Crystals that contain cadmium and their calculated bulk modulus, density of states near the Fermi level and longitudinal speed of sound

We list below the bulk modulus, density of states near the Fermi level and longitudinal speed of sound of 12 crystals that contain cadmium. None of these numbers is measured: all come from PBEsol calculations run in Quantum ESPRESSO 7.5.

```
crystal                    bulk modulus (GPa)  DOS within 0.2 eV of the Fermi level (states/eV per atom)  longitudinal speed of sound (km/s)
Cd3BN3 (P4/mmm)                         117.5                                                        0.1                                 4.8
CsCdH3 (cubic perovskite)                40.2                                                        0.1                                 3.7
Cd2C (antifluorite)                      99.9                                                        0.1                                 4.3
CdGeN2 (R-3m)                           189.0                                                        0.2                                 6.1
Cd3Pd (Cu3Au type)                      106.0                                                        0.3                                 3.8
Al2Cd (CdI2 type)                        72.3                                                        0.3                                 4.3
TaCd3 (Cu3Au type)                      120.6                                                        0.4                                 4.1
MgCd3 (Cu3Au type)                       56.5                                                        0.4                                 3.1
CdPtPb (half-Heusler)                    86.1                                                        0.4                                 3.0
Cd3Ni (Cu3Au type)                       98.6                                                        0.4                                 3.8
CdPt (WC type)                          168.1                                                        0.5                                 3.9
Cd3Mo (Cu3Au type)                      124.8                                                        0.6                                 4.4
```

On the whole, the bulk modulus is higher where the longitudinal speed of sound is higher, although this is a tendency and not a strict rule. One exception: Al2Cd has a higher longitudinal speed of sound than Cd3Pd (4.3 km/s against 3.8 km/s), while its bulk modulus is lower (72.3 GPa against 106.0 GPa).

The same kind of exception appears with Cd3BN3 and CdPt. Here Cd3BN3 is the one with the higher longitudinal speed of sound, 4.8 km/s as opposed to 3.9 km/s, yet the bulk modulus of Cd3BN3, 117.5 GPa, is lower than the 168.1 GPa found for CdPt. The bulk modulus ranges from 40.2 GPa for CsCdH3 up to 189.0 GPa for CdGeN2.